The density of states near the Fermi level and maximum atomic spin moment in this table were calculated for 11 point defects in crystals that contain cobalt with PBE. The calculations were run in FLEUR. Before these calculations, the structures were relaxed with PBEsol.

```
crystal      crystal structure                               defect  DOS within 0.4 eV of the Fermi level (states/eV per atom)  max. spin moment of an atom (μB)
Fe2Co2Ni7Pt               Pmm2                             14.3% Cu                                                        1.0                              2.85
FeCo                 CsCl type  Fe-on-Co antisite, cell of 32 atoms                                                        0.7                              2.75
MnFeCo3Ni3                P4mm                             16.7% Ir                                                        1.1                              2.69
FeCo2Ni                 P4/mmm                               25% Au                                                        0.9                              2.66
Fe3Co2Ni3                P-4m2                             16.7% Zn                                                        0.9                              2.65
Fe2Co3Ni3                 Fmmm                             16.7% Al                                                        0.9                              2.63
Fe2CoNi                   Pmmm                               25% Ru                                                        1.2                              2.20
CoNiPd                    P3m1                               25% Ag                                                        1.2                              1.89
CoCu2Pt3                  P3m1                             16.7% Ir                                                        0.8                              1.88
AlCo                      R-3m           Ru-doped, cell of 32 atoms                                                        0.9                              0.70
TaCo6W                   P-6m2                             16.7% Pt                                                        0.8                              0.52
```

At 2.85 μB, the maximum atomic spin moment of Fe2Co2Ni7Pt with 14.3% Cu is the largest listed here. The smallest value, 0.52 μB, is that of TaCo6W with 16.7% Pt. For the crystals listed, the maximum atomic spin moment and the density of states near the Fermi level appear to be unrelated in any clear way. Averaged over the 7 crystals that contain iron, the maximum atomic spin moment is 2.63 μB, compared with 1.25 μB for the rest.